# Density of states near the Fermi level and maximum atomic spin moment computed for a set of films that contain cobalt

The table lists the density of states near the Fermi level and maximum atomic spin moment of 9 films that contain cobalt, calculated with LDA in SIESTA 5.4.2.

| crystal | crystal structure | film | DOS within 0.2 eV of the Fermi level (states/eV per atom) | max. spin moment of an atom (μB) |
|---|---|---|---|---|
| Fe4Co(001) | I4/mmm | 14.1 Å | 1.14 | 2.9 |
| Co3Se4(001) | C2/m | 15.8 Å | 0.95 | 0.3 |
| HfCo2Ni2W(100) | – | 8 Å, Co at the surface | 1.05 | 0.0 |
| CoCu(11-20) | WC type | 8.6 Å | 1.11 | 1.7 |
| FeCoNi(010) | Imm2 | 7.0 Å | 1.28 | 2.8 |
| FeCo(010) | – | 12 Å, Fe at the surface | 1.09 | 2.7 |
| Fe2Co3W(010) | – | 12 Å, W at the surface | 1.32 | 2.5 |
| Co3Cu2(0001) | – | 10 Å, Cu at the surface | 0.87 | 1.5 |
| MnFe2Co3(010) | – | 12 Å, Mn at the surface | 1.21 | 3.0 |

As a tendency, the density of states near the Fermi level increases with the maximum atomic spin moment. Compared with Fe2Co3W(010), Fe4Co(001) goes against the tendency. Its maximum atomic spin moment is larger (2.9 μB against 2.5 μB), but its density of states near the Fermi level is lower (1.14 states/eV per atom against 1.32 states/eV per atom). Among these crystals, the density of states near the Fermi level is highest for Fe2Co3W(010) (1.32 states/eV per atom) and lowest for Co3Cu2(0001) (0.87 states/eV per atom). The mean density of states near the Fermi level is 1.21 states/eV per atom for the 5 crystals that contain iron and 0.99 states/eV per atom for the others.